A look at the Fermi velocity, degree of spin polarisation near the Fermi level and maximum atomic spin moment of crystals of space group P4mm

The table below lists the Fermi velocity, degree of spin polarisation near the Fermi level and maximum atomic spin moment of 7 crystals of space group P4mm. I calculated all values with LDA in FLEUR MaX-R8.1. Before these calculations, I had relaxed the crystal structures with PBE.

```
crystal	mean Fermi velocity (×10⁵ m/s)	degree of spin polarisation (%)	max. spin moment of an atom (μB)
ZrInFeAu	3.418	3.3	1.4
FeCo2Ni	3.092	50.4	2.5
Co2NiAg	2.750	65.8	1.7
Fe2PdPt	3.356	42.2	2.8
ZrMnInAu	2.876	42.5	2.9
Ni2PdPt	2.438	56.5	0.8
CoNi2Cu	2.496	61.7	1.6
```

ZrInFeAu has the highest Fermi velocity here (3.418 ×10⁵ m/s), while Ni2PdPt sits at the other end with 2.438 ×10⁵ m/s. The Fermi velocity and the degree of spin polarisation near the Fermi level largely move against each other: the higher the one, the lower the other, as a rule. The tendency does not hold for Co2NiAg compared with Ni2PdPt. Although the Fermi velocity of Co2NiAg is higher (2.750 ×10⁵ m/s against 2.438 ×10⁵ m/s), its degree of spin polarisation near the Fermi level, 65.8 %, is higher than the 56.5 % of Ni2PdPt. If I separate the 3 crystals that contain iron from the others, their mean Fermi velocity comes to 3.289 ×10⁵ m/s, compared with 2.640 ×10⁵ m/s.